For 8 films with (10-10) faces, the table gives the work function, mean nearest-neighbour distance and surface energy as calculated with PBEsol in GPAW 26.7.0.

```
crystal        crystal structure    film  work function (eV)  mean nearest-neighbour distance (Å)  surface energy (J/m²)
AuS(10-10)              wurtzite  13.2 Å                5.69                               2.3687                   0.20
ZnCu5(10-10)               P-3m1   8.8 Å                4.54                               2.4753                   1.61
HfGaCo(10-10)              P-62m   6.0 Å                3.88                               2.4808                   2.47
Hf2S(10-10)             P6_3/mmc  11.6 Å                3.96                               2.5602                   2.25
Pd(10-10)               P6_3/mmc   4.7 Å                5.36                               2.6374                   1.70
PdTe(10-10)            NiAs type   7.2 Å                4.74                               2.7058                   0.52
AlCd(10-10)                 R-3m   3.4 Å                4.28                               2.7188                   0.75
Ti(10-10)                    hcp   5.0 Å                4.06                               2.7250                   2.23
```

The surface energy and the work function mostly move in opposite directions: crystals with a higher surface energy usually show a smaller work function. Pd(10-10) and AlCd(10-10) go against this tendency: Pd(10-10) has the higher surface energy of the two (1.70 J/m² against 0.75 J/m²), yet its work function, 5.36 eV, is larger than that of AlCd(10-10), 4.28 eV. No crystal here exceeds HfGaCo(10-10) in surface energy, and none falls below AuS(10-10).